# Band gap, formation energy and volume per atom across crystals of space group P-43m, computed values

The values in the table are computed ones: the band gap, formation energy and volume per atom of 11 crystals of space group P-43m, from r2SCAN+rVV10 runs in VASP 6.6.1.

```
crystal      band gap (eV)  formation energy (eV/atom)  volume per atom (Å³)
Ge5Sn3                 0.0                       0.042                  27.0
Au4BrN                 1.2                       0.522                  22.4
Zn4Te3S                1.5                      −0.608                  25.8
ZnCd3Te4               1.3                      −0.510                  33.0
Si3Ge4Sn               0.5                       0.063                  22.9
Zn4TeS3                1.7                      −0.840                  21.4
TaSi3Ge4               0.0                       0.425                  22.6
Ga4Sb3P                0.2                      −0.226                  26.2
Al4Sb3P                1.2                      −0.299                  26.8
Na2Mg3Te4              2.7                      −0.976                  33.3
Ti4NiPt3Ge4            0.8                      −0.900                  16.8
```

Of the crystals in the table, 4 contain tellurium. Their mean band gap is 1.8 eV, while the others have a mean of 0.6 eV. There is a tendency in the table: a higher formation energy mostly comes with a smaller band gap. An example that breaks the trend is Au4BrN, which has a higher formation energy than Ga4Sb3P (0.522 eV/atom and −0.226 eV/atom) but a band gap that is larger (1.2 eV and 0.2 eV).